For 8 crystals of space group I4_1/amd, the table gives the density and mean nearest-neighbour distance. These are calculated values, obtained with optB88-vdW in VASP 6.6.1. Unlike the other columns, the mean atomic mass is taken from the formula rather than calculated.

| crystal | mean atomic mass (u) | density (g/cm³) | mean nearest-neighbour distance (Å) |
|---|---|---|---|
| Sn | 118.71 | 6.919 | 3.0781 |
| TiAg | 77.87 | 7.491 | 2.8890 |
| AlAg | 67.43 | 6.571 | 2.8638 |
| LiAg | 57.41 | 5.901 | 2.7856 |
| HfSiO4 | 45.10 | 6.882 | 1.7158 |
| TiNbN2 | 42.20 | 6.761 | 2.1368 |
| YPO4 | 30.65 | 4.225 | 1.6773 |
| TiO2 | 26.62 | 3.819 | 1.9439 |

If you sort the crystals by mean nearest-neighbour distance, the mean atomic mass mostly increases along with it, though a few crystals break the pattern. Compare TiNbN2 and HfSiO4. The mean nearest-neighbour distance is larger for TiNbN2 (2.1368 Å against 1.7158 Å), but the mean atomic mass of TiNbN2 is lower (42.20 u against 45.10 u), contrary to the trend. The mean nearest-neighbour distance is largest for Sn, with 3.0781 Å, and smallest for YPO4, with 1.6773 Å.